Computed elastic constant C33 and lattice parameter a for crystals of space group P3m1 that contain nitrogen

For this sheet I ran PET-MAD-S 1.6 calculations in UPET on 9 crystals of space group P3m1 that contain nitrogen. The table gives the resulting elastic constant C33 and lattice parameter a.

| crystal | C33 (GPa) | a (Å) |
|---|---|---|
| Na4PBr2N | 44.6 | 4.14 |
| AlIn2As2N | 158.7 | 3.95 |
| ScGaAsN | 141.8 | 3.77 |
| AlGa2In3AsN5 | 265.1 | 3.45 |
| AlGa2PN2 | 282.2 | 3.35 |
| ScAl2GaN4 | 309.8 | 3.22 |
| MgGeN2 | 311.1 | 3.20 |
| ZrHfTiN3 | 372.3 | 3.16 |
| TaNb2CN2 | 659.1 | 2.98 |

Crystals with a larger lattice parameter a mostly have a lower elastic constant C33. The tendency does not hold for AlIn2As2N and ScGaAsN: although the lattice parameter a of AlIn2As2N (3.95 Å) is larger than that of ScGaAsN (3.77 Å), the elastic constant C33 of AlIn2As2N (158.7 GPa) is higher than that of ScGaAsN (141.8 GPa). The lattice parameter a is largest for Na4PBr2N, with 4.14 Å, and smallest for TaNb2CN2, with 2.98 Å.